Maximum zone-centre phonon frequency without LO shift and volume per atom for a set of crystals of three elements

Using SevenNet-0 in SevenNet 0.13.0, we obtained the maximum zone-centre phonon frequency without LO shift and volume per atom of 13 crystals of three elements. The table shows them.

| crystal | structure | max. phonon at Γ, no LO shift (cm⁻¹) | volume per atom (Å³) |
|---|---|---|---|
| MnCoB | Cm | 573.75 | 8.928 |
| MnCdS2 | I-42d | 277.32 | 23.949 |
| AlInO3 | P6_3/mmc | 713.56 | 11.262 |
| LuCrO3 | R-3c | 687.40 | 11.025 |
| Li2AgF6 | P-42_1m | 474.46 | 12.483 |
| CuPtMo2 | Pmm2 | 198.03 | 14.599 |
| BePt2Si | Heusler | 250.62 | 12.969 |
| Co2NiSi6 | P-3m1 | 383.35 | 13.014 |
| ZrGeO4 | P-4m2 | 674.22 | 11.102 |
| BaSr3O4 | Pm-3m | 274.30 | 18.906 |
| Co4GeP | P-6m2 | 295.43 | 11.069 |
| Li3BrO | Pm-3m | 450.04 | 12.768 |
| V2Ni2N | P4/mmm | 704.60 | 11.046 |

The maximum zone-centre phonon frequency without LO shift is highest for AlInO3, at 713.56 cm⁻¹, and lowest for CuPtMo2, at 198.03 cm⁻¹. A trend links the two properties. When the volume per atom is larger, the maximum zone-centre phonon frequency without LO shift is usually lower.

An exception is AlInO3. Its volume per atom of 11.262 Å³ is larger than the 8.928 Å³ of MnCoB. Its maximum zone-centre phonon frequency without LO shift of 713.56 cm⁻¹ is higher than the 573.75 cm⁻¹ of MnCoB. The volume per atom of LuCrO3 (11.025 Å³) is close to that of Co4GeP (11.069 Å³). The maximum zone-centre phonon frequency without LO shift, however, is 687.40 cm⁻¹ for LuCrO3 and 295.43 cm⁻¹ for Co4GeP.